Here we compare density of states near the Fermi level and net spin moment per atom for 9 crystals that contain cobalt. The values come from calculations with revTPSS, run in VASP 6.6.1.

```
crystal     structure  DOS within 0.2 eV of the Fermi level (states/eV per atom)  net moment per atom (μB)
BeCo        CsCl type                                                       0.89                     0.182
CoNiB            Fmmm                                                       0.80                     0.237
TiCo        CsCl type                                                       0.73                     0.448
Co2NiCu4Pt       P4mm                                                       0.67                     0.501
CoNiRu             Cm                                                       1.22                     0.664
CoPd          WC type                                                       0.95                     1.092
CoPt        CsCl type                                                       1.35                     1.178
Fe2CoGe         F-43m                                                       0.44                     1.262
GaFe2Co         F-43m                                                       0.82                     1.299
```

Of all the crystals here, GaFe2Co has the largest net spin moment per atom. Its value is 1.299 μB. The smallest net spin moment per atom is that of BeCo, 0.182 μB. Net spin moment per atom and density of states near the Fermi level do not follow each other in any clear way in this set. The 3 crystals that contain nickel have a mean net spin moment per atom of 0.467 μB. The others average 0.910 μB.